## Calculated band gaps for crystals of space group P2_1/c

The table lists the band gaps of 10 crystals of space group P2_1/c, calculated with HSE06 in VASP. The crystal structures were relaxed beforehand with PBEsol. The mean atomic mass is not a calculated result. It follows directly from the chemical formula.

| crystal | band gap (eV) | mean atomic mass (u) |
|---|---|---|
| PdPtTe4 | 0.00 | 135 |
| MgPdTe4 | 0.00 | 107 |
| Ag2Te | 0.00 | 114 |
| NaSb | 0.96 | 72 |
| SrVN2 | 1.29 | 42 |
| OsAsS | 1.97 | 99 |
| ZrTiPb2O6 | 2.48 | 65 |
| BaLa2ZrO6 | 3.76 | 60 |
| SrSc2ZrO6 | 4.50 | 36 |
| LiBO2 | 7.45 | 12 |

In most of the table, where the mean atomic mass is higher, the band gap is smaller. ZrTiPb2O6 and SrVN2 run against this tendency. Although the mean atomic mass of ZrTiPb2O6 is higher, 65 u as against 42 u, its band gap (2.48 eV) is larger than that of SrVN2 (1.29 eV). The mean band gap is 4.55 eV for the 4 crystals that contain oxygen and 0.70 eV for all others.